Calculated mean nearest-neighbour distance and ionisation energy for films that contain hafnium

Using Quantum ESPRESSO with PBE, we computed the mean nearest-neighbour distance and ionisation energy of 13 films that contain hafnium. The table gives the values.

```json
[
  {"crystal": "SrHfO3(100)", "crystal structure": "I4/mcm", "film": "11.6 Å", "mean nearest-neighbour distance (Å)": 2.13, "ionisation energy (eV)": 5.947},
  {"crystal": "Zr2HfTiO8(010)", "crystal structure": "Cmmm", "film": "10.3 Å", "mean nearest-neighbour distance (Å)": 2.00, "ionisation energy (eV)": 6.801},
  {"crystal": "ZrHfC2(10-10)", "crystal structure": "R-3m", "film": "3.8 Å", "mean nearest-neighbour distance (Å)": 2.17, "ionisation energy (eV)": 3.581},
  {"crystal": "HfAl2PbO6(11-20)", "crystal structure": "P-3m1", "film": "5.2 Å", "mean nearest-neighbour distance (Å)": 1.91, "ionisation energy (eV)": 4.755},
  {"crystal": "HfVSi4(010)", "crystal structure": "Amm2", "film": "7.1 Å", "mean nearest-neighbour distance (Å)": 2.48, "ionisation energy (eV)": 4.579},
  {"crystal": "Y2HfO5(001)", "crystal structure": "Cmcm", "film": "10.9 Å", "mean nearest-neighbour distance (Å)": 2.10, "ionisation energy (eV)": 4.388},
  {"crystal": "HfSnO4(100)", "crystal structure": "P-42_1m", "film": "7.3 Å", "mean nearest-neighbour distance (Å)": 2.02, "ionisation energy (eV)": 7.745},
  {"crystal": "CaHfO2F2(11-20)", "crystal structure": "R3m", "film": "3.7 Å", "mean nearest-neighbour distance (Å)": 2.06, "ionisation energy (eV)": 5.856},
  {"crystal": "HfNbO4(001)", "crystal structure": "P2_1/c", "film": "10.6 Å", "mean nearest-neighbour distance (Å)": 1.97, "ionisation energy (eV)": 3.623},
  {"crystal": "HfPbS3(010)", "crystal structure": "Pnma", "film": "3.8 Å", "mean nearest-neighbour distance (Å)": 2.45, "ionisation energy (eV)": 6.405},
  {"crystal": "MgHf2O5(001)", "crystal structure": "Cmcm", "film": "10.5 Å", "mean nearest-neighbour distance (Å)": 1.97, "ionisation energy (eV)": 5.422},
  {"crystal": "HfGeO4(010)", "crystal structure": "Cmmm", "film": "6.7 Å", "mean nearest-neighbour distance (Å)": 1.92, "ionisation energy (eV)": 7.445},
  {"crystal": "HfO2(001)", "crystal structure": "P2_1/c", "film": "10.5 Å", "mean nearest-neighbour distance (Å)": 2.01, "ionisation energy (eV)": 7.169}
]
```

At the top of the range for ionisation energy was HfSnO4(100) with 7.745 eV. At the bottom was ZrHfC2(10-10) with 3.581 eV. In this table, the ionisation energy and the mean nearest-neighbour distance showed no clear relation to each other.